**Crystals of space group P3m1 compared by Poisson's ratio, elastic constant C44 and Debye temperature**

Below are PET-MAD-S 1.6 values of Poisson's ratio, elastic constant C44 and Debye temperature for 9 crystals of space group P3m1, obtained with UPET. The mean atomic mass requires no calculation beyond the formula.

| crystal | mean atomic mass (u) | Poisson's ratio | C44 (GPa) | elastic Debye temperature (K) |
|---|---|---|---|---|
| TiSi2C3 | 23 | 0.2462 | 79.7 | 857 |
| B3AsPN | 25 | 0.2696 | 132.5 | 764 |
| Ta2Nb5VN8 | 62 | 0.4169 | 28.5 | 321 |
| Ga6Sb3AsP2 | 77 | 0.2440 | 33.5 | 303 |
| GaIn2As3 | 87 | 0.2851 | 26.1 | 255 |
| Cd4TeSe2S | 96 | 0.3521 | 13.3 | 183 |
| Mg2Hg4Se3S3 | 99 | 0.3647 | 12.9 | 175 |
| Ga2InBi2P | 117 | 0.2911 | 22.2 | 195 |
| AuPdSnBi | 158 | 0.4146 | 16.7 | 131 |

Among these crystals, TiSi2C3 shows the highest Debye temperature and AuPdSnBi the lowest, with 857 K and 131 K. A higher mean atomic mass tends to go with a lower Debye temperature. The trend does not hold for Ga2InBi2P and Cd4TeSe2S: with a higher mean atomic mass (117 u against 96 u), Ga2InBi2P has a higher Debye temperature (195 K against 183 K).

Whether every one of these crystals can be made is not shown by these calculations. Some exist only on paper.